**Results for point defects in crystals that contain nitrogen: change in volume per atom and distance to the site's neighbours**

This report covers 8 point defects in crystals that contain nitrogen. For each of them I calculated the change in volume per atom and distance to the site's neighbours with r2SCAN in VASP, and the table gives the values.

```
crystal,crystal structure,defect,change in volume (%),mean distance to neighbours (Å)
Nb2CN,R-3m,7.14% Ti,-0.78,2.190
Sc5Al2N7,C2/m,7.14% C,0.85,2.208
Ta2Mo2CN3,P3m1,25% W,-0.01,2.211
Nb2Cr2CN,P4mm,"Zr-doped, cell of 24 atoms",1.27,2.222
TaNb4N5,Cm,6.67% O,0.10,2.254
Al2InN3,P3m1,25% Pb,12.50,2.362
ZrHfTiN3,P3m1,8.33% P,4.63,2.424
NaSi2N3,Cmc2_1,16.7% Cd,1.27,2.597
```

I find the largest distance to the site's neighbours for NaSi2N3 with 16.7% Cd, at 2.597 Å, and the smallest distance to the site's neighbours for Nb2CN with 7.14% Ti, at 2.190 Å. I see a general tendency for a larger distance to the site's neighbours to go with a larger change in volume per atom.

The trend does not hold for NaSi2N3 with 16.7% Cd and Al2InN3 with 25% Pb. Although the distance to the site's neighbours of NaSi2N3 with 16.7% Cd is larger (2.597 Å compared with 2.362 Å), its change in volume per atom of 1.27 % is smaller than the 12.50 % of Al2InN3 with 25% Pb. Among the crystals that contain carbon, 3 in all, the distance to the site's neighbours averages 2.208 Å, against 2.369 Å for the others.